# Computed surface energy and mean nearest-neighbour distance for films that contain oxygen

Here are the surface energy and mean nearest-neighbour distance of 11 films that contain oxygen, as obtained from SevenNet-l3i5 calculations with SevenNet 0.13.0.

```
crystal        crystal structure    film  surface energy (J/m²)  mean nearest-neighbour distance (Å)
ZnGeO3(10-11)                R-3   8.2 Å                  1.132                                1.841
SrHfO3(001)                 Pnma  11.5 Å                  1.190                                2.121
ZrO2(100)               P4_2/mnm   4.9 Å                  0.999                                1.990
CaMoO4(001)               I4_1/a   5.7 Å                  0.357                                1.888
LaScO3(100)                 Pnma   5.8 Å                  0.948                                2.082
Zr3O2(10-11)                R-3c   6.9 Å                  0.696                                2.181
Bi2O3(010)                P2_1/c   8.1 Å                  0.248                                2.145
ZnWO4(010)                  P2/c  11.6 Å                  0.320                                1.904
AlInO3(100)                 C2/m   6.4 Å                  0.348                                1.868
MgZnO2(10-10)               R-3m   4.4 Å                  1.653                                1.917
Sr2ScVO6(100)               I4/m   8.3 Å                  0.839                                1.996
```

Of all entries, MgZnO2(10-10) has the highest surface energy (1.653 J/m²), while the surface energy of Bi2O3(010) is lowest (0.248 J/m²). I could not find a consistent link between the surface energy and the mean nearest-neighbour distance in these data.